Effective electron mass and band gap of crystals of three elements

Using r2SCAN in VASP 6.6.1, the effective electron mass and band gap were calculated for 6 crystals of three elements, and the results are tabulated below. The mean atomic mass column follows directly from each formula and was not calculated.

```
crystal           electron mass (mₑ)  mean atomic mass (u)  band gap (eV)
ZrPbN2 (P4/nmm)                 0.24                 81.61           0.99
HfTi3O8 (P-42m)                 2.27                 37.51           2.88
HfMoO5 (Pm)                     1.04                 50.63           1.28
MgSnS3 (Cm)                     0.99                 47.84           1.22
Pt2PN3 (P2_1)                   0.22                 77.19           0.34
Te6Br2O11 (Cmcm)                0.92                 57.97           3.00
```

Values of band gap range from 0.34 eV for Pt2PN3 to 3.00 eV for Te6Br2O11. The band gap and the effective electron mass broadly move together: crystals with a larger band gap generally have a larger effective electron mass. Te6Br2O11 and HfMoO5 run against this: Te6Br2O11 has the larger band gap (3.00 eV against 1.28 eV), yet its effective electron mass is smaller, 0.92 mₑ against 1.04 mₑ. The mean band gap is 2.39 eV over the 3 crystals that contain oxygen and 0.85 eV over the remainder.